**Values of formation energy, mean nearest-neighbour distance and density for crystals of four elements**

We calculated formation energy, mean nearest-neighbour distance and density for 16 crystals of four elements. The method was PBEsol and the program was the unnamed code. The results are collected in the table below. One column needs no calculation at all. The mean atomic mass comes straight from the chemical formula.

```
crystal      structure  formation energy (eV/atom)  mean nearest-neighbour distance (Å)  mean atomic mass (u)  density (g/cm³)
LaHfNO2           Imma                       -2.85                               2.1432                    73            8.839
La2MnGaO6          R-3                       -2.70                               2.0615                    50            7.063
YbWSnO6           P4mm                       -2.26                               1.9921                    64            7.871
Li2NbSbO6         P4/m                       -2.05                               2.0449                    32            4.806
Al2InCu3O6        C2/m                       -1.76                               1.8813                    38            5.701
La2TiFeS6        Fm-3m                       -1.45                               2.4175                    57            5.090
Mn2FeAgO6           R3                       -1.33                               1.9002                    37            6.048
YSc3Pt4Bi4       P-43m                       -0.98                               2.7973                   153           11.125
LiBiPCl         Pmn2_1                       -0.81                               2.5497                    71            5.122
ScGeSbSe4        I-4m2                       -0.67                               2.7217                    79            5.459
ZnCdTeSe           R3m                       -0.50                               2.5346                    96            5.702
ZnAlIr4B4         C2/m                       -0.39                               2.2341                    90           13.553
La2ZnCu2Sn          Pc                       -0.37                               2.6315                    98            7.421
TiRuWC          P6_3mc                       -0.37                               2.2400                    86           11.499
Li4AuPd3Pb4       C222                       -0.33                               2.7898                   114            9.330
FeCoRuGe          R-3m                       -0.14                               2.4715                    72            9.813
```

- YSc3Pt4Bi4 has the largest mean nearest-neighbour distance in the table, 2.7973 Å. At the other end, Al2InCu3O6 has the smallest mean nearest-neighbour distance, 1.8813 Å.
- On the whole, a higher mean atomic mass goes with a larger mean nearest-neighbour distance in this table. A few crystals may not follow this.
- Not every pair fits. Compare ZnAlIr4B4 (mean atomic mass 90 u, mean nearest-neighbour distance 2.2341 Å) with LiBiPCl (mean atomic mass 71 u, mean nearest-neighbour distance 2.5497 Å). The mean atomic mass is higher for ZnAlIr4B4, and yet the mean nearest-neighbour distance is smaller.